## Calculated density and minimum optical phonon frequency of crystals of space group P3m1

The table below gives the density and minimum optical phonon frequency of 6 crystals of space group P3m1, calculated with PW91 in GPAW.

<table>
<tr><th>crystal</th><th>density (g/cm³)</th><th>min. optical phonon at Γ (cm⁻¹)</th></tr>
<tr><td>AlBPN</td><td>2.951</td><td>186</td></tr>
<tr><td>GaBP2</td><td>3.633</td><td>117</td></tr>
<tr><td>GaAlP2</td><td>3.128</td><td>91</td></tr>
<tr><td>Al2GaInP4</td><td>3.384</td><td>56</td></tr>
<tr><td>GaInAsP</td><td>4.803</td><td>54</td></tr>
<tr><td>GaInSb2</td><td>5.407</td><td>33</td></tr>
</table>

The highest density in the table belongs to GaInSb2, at 5.407 g/cm³, and the lowest to AlBPN, at 2.951 g/cm³. Where the minimum optical phonon frequency is higher, the density is generally lower. The tendency does not hold for GaBP2 and GaAlP2. Here the crystal with the higher minimum optical phonon frequency, GaBP2 (117 cm⁻¹ against 91 cm⁻¹), has the higher density (3.633 g/cm³ against 3.128 g/cm³). Averaged over the 3 crystals that contain aluminium, the density is 3.154 g/cm³. For the others the mean is 4.614 g/cm³. The calculations do not indicate whether all the crystals can be prepared, and some have so far existed only on paper.